## Table of volumes per atom for crystals that contain germanium

Listed here are 11 crystals that contain germanium with their volumes per atom, calculated at the MACE-MPA-0 level using MACE. The column of mean atomic masses is derived from the formulas alone.

| crystal | structure | mean atomic mass (u) | volume per atom (Å³) |
|---|---|---|---|
| NiPdPt2Si2Ge2 | Pm | 95 | 15.2 |
| ZrNbGe2 | Immm | 82 | 18.0 |
| TiRu6Si3Ge3 | P3m1 | 74 | 14.9 |
| MgGeSbAs | I2_12_12_1 | 73 | 28.6 |
| Co2NiPtSi2Ge2 | I4mm | 72 | 13.1 |
| Ge6SnC | Pm | 71 | 21.4 |
| Co2Ge | Pnma | 63 | 11.6 |
| TiGe | P6_3/mmc | 60 | 21.7 |
| Si4Ge3C | P-43m | 43 | 18.4 |
| Zn3GeO4 | P4/mmm | 42 | 11.2 |
| GeO2 | Fddd | 35 | 16.9 |

At 28.6 Å³, the volume per atom of MgGeSbAs is the largest in the set. The smallest volume per atom belongs to Zn3GeO4, with 11.2 Å³. I find no clear connection between the mean atomic mass and the volume per atom of these crystals. A similar mean atomic mass need not mean a similar volume per atom. TiRu6Si3Ge3 and MgGeSbAs have mean atomic masses of 74 u and 73 u, but volumes per atom of 14.9 Å³ and 28.6 Å³.